Survey of ionisation energy, band gap and mean nearest-neighbour distance across films that contain sodium

The ionisation energy, band gap and mean nearest-neighbour distance tabulated here were calculated for 13 films that contain sodium. The calculations used PBEsol and were run in GPAW 26.7.0.

| crystal | crystal structure | film | ionisation energy (eV) | band gap (eV) | mean nearest-neighbour distance (Å) |
|---|---|---|---|---|---|
| K4NaCl5(001) | I4/m | 6.1 Å | 6.27 | 5.0 | 2.935 |
| Na2BrCl(110) | P4/mmm | 8.7 Å | 6.55 | 4.6 | 2.831 |
| Na2Li3I5(001) | – | 15 Å, Na at the surface | 5.61 | 4.1 | 2.950 |
| NaBr(110) | rock salt | 8.4 Å | 6.05 | 3.7 | 2.860 |
| Cs2NaInCl6(110) | Fm-3m | 7.4 Å | 6.86 | 3.3 | 2.725 |
| NaLaO2(11-20) | R-3m | 7.3 Å | 3.73 | 2.5 | 2.265 |
| Na2S(111) | – | 11 Å, Na at the surface | 4.07 | 2.4 | 2.801 |
| BaNa2S2(11-20) | P-3m1 | 11.4 Å | 4.37 | 2.3 | 2.815 |
| Na2O(111) | antifluorite | 19.2 Å | 3.10 | 1.7 | 2.395 |
| NaGaTe2(101) | I4/mcm | 7.8 Å | 4.99 | 1.1 | 2.726 |
| NaLi5P2(11-20) | P3m1 | 8.6 Å | 3.54 | 1.0 | 2.503 |
| Na2Se3(110) | Cmc2_1 | 11.6 Å | 4.75 | 0.9 | 2.638 |
| NaBiS2(010) | Fdd2 | 8.7 Å | 4.81 | 0.9 | 2.670 |

The highest ionisation energy in the table belongs to Cs2NaInCl6(110) (6.86 eV). The lowest ionisation energy belongs to Na2O(111) (3.10 eV). As a rule, though not without exceptions, the crystals with a larger mean nearest-neighbour distance are also those with a higher ionisation energy.

One departure from the trend involves Na2Li3I5(001) and Cs2NaInCl6(110). The mean nearest-neighbour distance is 2.950 Å for Na2Li3I5(001) and 2.725 Å for Cs2NaInCl6(110), whereas the ionisation energy is 5.61 eV and 6.86 eV respectively, so the ionisation energy of Na2Li3I5(001) is lower despite its larger mean nearest-neighbour distance. Among the crystals that contain chlorine, 3 in all, the mean ionisation energy comes to 6.56 eV, whereas the other entries give a mean of 4.50 eV.